**Point defects in crystals that contain bromine: maximum gap near the Fermi level and maximum atomic spin moment**

Here we look at 7 point defects in crystals that contain bromine. For each one, the maximum gap near the Fermi level and maximum atomic spin moment were calculated with LDA, using SIESTA 5.4.2. The crystal structures used here had already been relaxed with PBEsol, which is a different method.

| crystal | crystal structure | defect | max. gap near the Fermi level (eV) | max. spin moment of an atom (μB) |
|---|---|---|---|---|
| Sr2BBrN2 | R-3m | O-doped, cell of 24 atoms | 2.38 | 0.32 |
| Cs2Mg2I3Br3 | P-6m2 | Cu-doped, cell of 30 atoms | 2.88 | 0.32 |
| Cs3ZnBr5 | I4/mcm | Al-doped, cell of 36 atoms | 2.90 | 0.35 |
| Ca2BrN | R-3m | Ca vacancy, +2.25% biaxial strain in the (0001) plane, cell of 27 atoms | 2.46 | 0.55 |
| SrLi4Se2Br2 | P4/mmm | Sb-doped, cell of 36 atoms | 0.93 | 0.64 |
| Rb2IBrO6 | R3m | 4.17% N | 2.03 | 0.84 |
| CsBr | CsCl type | Se-doped, cell of 32 atoms | 3.50 | 0.84 |

Knowing the maximum gap near the Fermi level of a crystal in this table tells us little about its maximum atomic spin moment. Averaged over the 3 crystals that contain caesium, the maximum gap near the Fermi level is 3.09 eV, compared with 1.95 eV for the remaining crystals. The maximum gap near the Fermi level ranges from 0.93 eV for Sb-doped SrLi4Se2Br2 up to 3.50 eV for Se-doped CsBr.